**Maximum gap near the Fermi level and distance to the site's neighbours for antimony-doped crystals**

For 10 antimony-doped crystals I ran PBE calculations in the unnamed plane-wave code. The table gives the resulting maximum gap near the Fermi level and distance to the site's neighbours.

```
crystal   crystal structure                                                                 defect  max. gap near the Fermi level (eV)  mean distance to neighbours (Å)
Cd2TeSe                 R3m                                             Sb-doped, cell of 28 atoms                                0.83                             2.97
Ag2S                   Cmcm                                             Sb-doped, cell of 24 atoms                                0.41                             2.72
MoS2                      –                                      Sb-doped, sheet, cell of 36 atoms                                0.75                             2.59
BeCdTeSe               P3m1                                             Sb-doped, cell of 36 atoms                                0.97                             2.56
GaN                wurtzite  Sb-doped, +0.75% biaxial strain in the (0001) plane, cell of 36 atoms                                1.01                             2.24
Ca2SnO4                Pbam                                             Sb-doped, cell of 28 atoms                                2.16                             2.16
SnO2                   Pbcn                                             Sb-doped, cell of 24 atoms                                0.54                             2.06
SiO2               P4_2/mnm                                             Sb-doped, cell of 24 atoms                                2.07                             2.05
Si3Ge3N8                 Pm                                             Sb-doped, cell of 28 atoms                                1.95                             2.03
HfSiO4             I4_1/amd                                             Sb-doped, cell of 48 atoms                                2.47                             1.96
```

The maximum gap near the Fermi level is largest for Sb-doped HfSiO4, with 2.47 eV, and smallest for Sb-doped Ag2S, with 0.41 eV. Crystals with a larger maximum gap near the Fermi level mostly have a smaller distance to the site's neighbours. Compare Sb-doped BeCdTeSe and Sb-doped SnO2. The maximum gap near the Fermi level of Sb-doped BeCdTeSe is larger (0.97 eV against 0.54 eV), but its distance to the site's neighbours, 2.56 Å, is larger than that of Sb-doped SnO2, 2.06 Å. The 3 crystals that contain silicon have a mean maximum gap near the Fermi level of 2.16 eV. The others average 0.95 eV.